We ran PBE calculations in GPAW 26.7.0 for 9 crystals of space group I4mm, and the table shows the resulting density of states near the Fermi level, minimum optical phonon frequency and formation energy.

```
crystal,DOS within 0.2 eV of the Fermi level (states/eV per atom),min. optical phonon at Γ (cm⁻¹),formation energy (eV/atom)
LuCo2SiGe,0.6,118.39,-0.6735
Al3NiRu,0.3,149.81,-0.5971
LaAl3Ni,0.6,97.77,-0.5573
SrAuSi3,0.3,98.88,-0.3608
YInAg,0.8,97.73,-0.3075
MoSiGe,0.1,192.50,-0.2951
LaIrPb3,0.4,42.01,-0.2129
WSiGe,0.2,178.17,-0.1066
AlWBi,0.3,113.24,0.4675
```

There is a general trend in the table for the density of states near the Fermi level to be lower where the minimum optical phonon frequency is higher. The trend does not hold for LuCo2SiGe and SrAuSi3. LuCo2SiGe has a higher minimum optical phonon frequency than SrAuSi3 (118.39 cm⁻¹ and 98.88 cm⁻¹). Its density of states near the Fermi level of 0.6 states/eV per atom is still higher than the 0.3 states/eV per atom of SrAuSi3. For LaAl3Ni and SrAuSi3 the minimum optical phonon frequency is almost the same (97.77 cm⁻¹ versus 98.88 cm⁻¹), yet the density of states near the Fermi level of LaAl3Ni is 0.6 states/eV per atom and that of SrAuSi3 is 0.3 states/eV per atom. The 3 crystals that contain germanium have a mean minimum optical phonon frequency of 163.02 cm⁻¹. The others average 99.91 cm⁻¹. The minimum optical phonon frequency spans from 42.01 cm⁻¹ for LaIrPb3 up to 192.50 cm⁻¹ for MoSiGe.